### Results for crystals that contain molybdenum: densities of states near the Fermi level

The table lists the densities of states near the Fermi level of 7 crystals that contain molybdenum, calculated with rev-vdW-DF2 in VASP. Relaxation of the crystal structures had been done with rVV10 before the present calculations. Unlike the other columns, the mean atomic mass is taken from the formula, not from the calculations.

| crystal | structure | DOS within 0.2 eV of the Fermi level (states/eV per atom) | mean atomic mass (u) |
|---|---|---|---|
| MoBrN | P-6m2 | 0.877 | 63.3 |
| MoPBr | P-6m2 | 1.095 | 68.9 |
| Ti2MoSe6 | C2/m | 0.646 | 73.9 |
| Zr2MoSe6 | C2/m | 0.544 | 83.6 |
| MoAsBr | P-6m2 | 0.993 | 83.6 |
| MoSn2Se6 | C2/m | 0.564 | 89.7 |
| TiMoTe4 | P-6m2 | 0.324 | 109.0 |

The highest density of states near the Fermi level in the table belongs to MoPBr, the lowest density of states near the Fermi level to TiMoTe4. As a tendency, the mean atomic mass is lower in those crystals whose density of states near the Fermi level is higher. The tendency does not hold for MoAsBr and Ti2MoSe6. Although MoAsBr has a higher density of states near the Fermi level (0.993 states/eV per atom, compared with 0.646 states/eV per atom), its mean atomic mass is higher: 83.6 u against 73.9 u.